**A table of ionisation energy and electron affinity for films with (100) faces**

Using LDA in VASP, we calculated the ionisation energy and electron affinity of 11 films with (100) faces, and the results are listed below. The geometries come from an earlier relaxation with PBEsol.

```
crystal,crystal structure,film,ionisation energy (eV),electron affinity (eV)
GeSn(100),Pmma,"10.8 Å, H-capped",4.49,4.2
YAl4N5(100),C2/m,17.4 Å,5.35,5.3
Sr2Li2TeC(100),Pmn2_1,4.1 Å,2.47,2.4
GeO2(100),rutile,4.4 Å,8.89,6.4
AlGaO3(100),C2/m,17.5 Å,7.15,4.0
SnO2(100),rutile,7.1 Å,8.30,6.7
GaInTe5(100),I-4,11.9 Å,5.52,4.6
Y2TeO2(100),I4/mmm,7.8 Å,3.16,2.3
VMnSi2(100),P2_1,4.6 Å,4.79,4.8
CoNiCuRu(100),I-4m2,3.6 Å,5.07,5.1
ZrTiO4(100),C2/m,18.2 Å,7.67,4.7
```

In most cases, the crystals with a higher ionisation energy also show a larger electron affinity. Exceptions exist. Take AlGaO3(100): its ionisation energy, 7.15 eV, is higher than that of VMnSi2(100), 4.79 eV. Yet its electron affinity, 4.0 eV, is smaller than that of VMnSi2(100), 4.8 eV.